# Table of volume per atom, Poisson's ratio and bulk modulus: crystals of space group C2/m

Logged here are 11 crystals of space group C2/m with their volume per atom, Poisson's ratio and bulk modulus, computed at the MACE-MPA-0 level using MACE.

| crystal | volume per atom (Å³) | Poisson's ratio | bulk modulus (GPa) |
|---|---|---|---|
| Fe2Co5 | 11.345 | 0.3474 | 157.4 |
| Sc4GeO8 | 12.323 | 0.3013 | 115.5 |
| Mg2ZnHg3O6 | 14.102 | 0.3581 | 88.8 |
| HfTaNb2C4 | 11.607 | 0.2472 | 328.9 |
| Al4NiCu | 13.907 | 0.3754 | 114.4 |
| CuAu5Sn6 | 23.134 | 0.3945 | 73.2 |
| Y2ScAg3O6 | 16.163 | 0.3571 | 98.9 |
| Zr2HfN3 | 12.045 | 0.2839 | 259.0 |
| LuAlSe3 | 24.208 | 0.3741 | 48.3 |
| Al7Ni | 15.296 | 0.3680 | 93.5 |
| CoNi3 | 10.955 | 0.2910 | 217.2 |

Of the crystals listed, LuAlSe3 has the largest volume per atom, at 24.208 Å³, whilst CoNi3 has the smallest, at 10.955 Å³. By and large, the bulk modulus falls as the volume per atom rises. Crystals whose volume per atom is larger tend to have a bulk modulus that is lower. It does not hold for HfTaNb2C4 against CoNi3: volume per atom 11.607 Å³ against 10.955 Å³, but bulk modulus 328.9 GPa against 217.2 GPa, so the bulk modulus of HfTaNb2C4 is higher. Y2ScAg3O6 and Mg2ZnHg3O6 are a further exception: Y2ScAg3O6 has the larger volume per atom (16.163 Å³ against 14.102 Å³), yet its bulk modulus is higher, at 98.9 GPa against 88.8 GPa.